This entry collects volume per atom, density and formation energy for 9 crystals that contain nitrogen. The values come from PET-OMAD-S calculations carried out in UPET. The mean atomic mass is not a calculated result but follows directly from the formula.

| crystal | structure | volume per atom (Å³) | density (g/cm³) | mean atomic mass (u) | formation energy (eV/atom) |
|---|---|---|---|---|---|
| Hf3BN2 | Immm | 12.134 | 13.099 | 96 | -1.5462 |
| KAu2BN2 | I4/mmm | 14.854 | 8.791 | 79 | 0.3439 |
| In2PN | Pmn2_1 | 19.848 | 5.744 | 69 | 0.0155 |
| YScAl2Ga2N6 | Pmm2 | 10.273 | 5.540 | 34 | -1.0486 |
| ScInN2 | Pmc2_1 | 14.782 | 5.274 | 47 | -0.8915 |
| Sc6AlInN8 | Pmm2 | 10.994 | 4.943 | 33 | -1.6670 |
| ZnSiN2 | Pna2_1 | 10.270 | 4.910 | 30 | -0.9328 |
| AlGaSbN | P-6m2 | 20.333 | 4.746 | 58 | 0.7287 |
| Al5GaN6 | P31m | 10.620 | 3.761 | 24 | -1.3462 |

Crystals with a larger volume per atom generally have a higher formation energy as well, though not without exception. The tendency does not hold for Hf3BN2 and ZnSiN2. Although Hf3BN2 has a larger volume per atom (12.134 Å³, against 10.270 Å³ for ZnSiN2), its formation energy of -1.5462 eV/atom is lower than the -0.9328 eV/atom of ZnSiN2. Averaged over the 3 crystals that contain scandium, the formation energy is -1.2024 eV/atom, compared with -0.4562 eV/atom for the others. The formation energy is highest for AlGaSbN, at 0.7287 eV/atom, and lowest for Sc6AlInN8, at -1.6670 eV/atom.